### Minimum direct gaps for a set of crystals that contain tantalum

The table lists the minimum direct gaps of 14 crystals that contain tantalum, calculated with LAK in VASP. Before these calculations, the crystal structures were relaxed with PBEsol. The mean atomic mass needs no calculation of the crystal. The formula gives it.

```
crystal           minimum direct gap (eV)  mean atomic mass (u)
ScTaO4 (P2/c)                       4.865                  48.3
Sr2TaGaO6 (I4/m)                    4.858                  52.2
ScTaO4 (Cmc2_1)                     4.119                  48.3
Ta2O5 (Pbam)                        3.645                  63.1
Sr2LaTaO6 (Pmm2)                    3.124                  59.1
KLiTa2O6 (Pmm2)                     3.013                  50.4
Li2TaVO6 (R3)                       2.916                  34.2
K2TaNbO6 (Fm-3m)                    2.446                  44.8
Ta2O5 (I4/mmm)                      2.322                  63.1
TaNb2VO10 (Pm)                      2.164                  41.3
Ta2BiPSe4O4 (Cm)                    2.053                  81.8
NaTaS3 (Amm2)                       1.419                  60.0
Ta2Se5 (Pmmn)                       1.320                 108.1
TaVO5 (I4mm)                        0.544                  44.6
```

No clear link between mean atomic mass and minimum direct gap appears in these data. A near-equal mean atomic mass (44.8 u against 44.6 u) does not give K2TaNbO6 and TaVO5 a similar minimum direct gap. It is 2.446 eV for K2TaNbO6 and 0.544 eV for TaVO5. Such calculations leave open whether every crystal here can be made. Some exist only on paper.